**Crystals that contain germanium: effective electron mass and band gap**

Calculated values of effective electron mass and band gap for 12 crystals that contain germanium follow. Method: PBEsol. Program: GPAW 26.7.0.

| crystal | structure | electron mass (mₑ) | band gap (eV) |
|---|---|---|---|
| Tl6SiGeF14 | Cmmm | 0.482 | 3.39 |
| Hf3GeO8 | Amm2 | 0.601 | 2.46 |
| Ge2SnC3 | Cc | 0.314 | 1.33 |
| Mg3ZnGe2O8 | R-3m | 0.290 | 2.26 |
| SiGe5N8 | F-43m | 0.369 | 1.92 |
| GeSn3O8 | C2/m | 0.181 | 0.90 |
| HfGeN2O | Cm | 0.561 | 2.58 |
| Si3Ge7 | Imm2 | 0.251 | 0.41 |
| MgAg2GeS4 | Ama2 | 0.147 | 0.59 |
| SiGeO4 | P-6m2 | 0.511 | 3.85 |
| Sc2GeSnO7 | Cm | 0.503 | 3.49 |
| Ga4SiGeS2 | I-4 | 0.077 | 0.97 |

Where the effective electron mass is larger, the band gap is usually larger too. Hf3GeO8 has a larger effective electron mass than Sc2GeSnO7 (0.601 mₑ against 0.503 mₑ). Its band gap is nevertheless smaller: 2.46 eV against 3.49 eV.